# Change in volume per atom and distance to the site's neighbours of iron-doped crystals

This page lists the change in volume per atom and distance to the site's neighbours of 7 iron-doped crystals. I calculated all values with EAM in LAMMPS.

| crystal | crystal structure | defect | change in volume (%) | mean distance to neighbours (Å) |
|---|---|---|---|---|
| Ni3Pt | Cu3Au type | Fe-doped, cell of 32 atoms | 0.11 | 2.531 |
| NiCu | WC type | Fe-doped, cell of 36 atoms | 0.29 | 2.537 |
| TiPt3 | Cu3Au type | Fe-doped, cell of 32 atoms | -1.00 | 2.753 |
| TaAl3 | Cu3Au type | Fe-doped, cell of 32 atoms | 2.24 | 2.808 |
| Al | fcc | Fe-doped, cell of 36 atoms | -0.85 | 2.812 |
| Ag | fcc | Fe-doped, cell of 27 atoms | -1.02 | 2.849 |
| Ti | hcp | Fe-doped, cell of 36 atoms | -1.25 | 2.876 |

The largest distance to the site's neighbours in the table belongs to Fe-doped Ti (2.876 Å), the smallest to Fe-doped Ni3Pt (2.531 Å). As a rule, the larger the change in volume per atom, the smaller the distance to the site's neighbours, although the trend is not strict. Fe-doped TaAl3 does not fit the trend. Compared with Fe-doped Ni3Pt, its change in volume per atom is larger (2.24 % against 0.11 %), while its distance to the site's neighbours is larger (2.808 Å against 2.531 Å).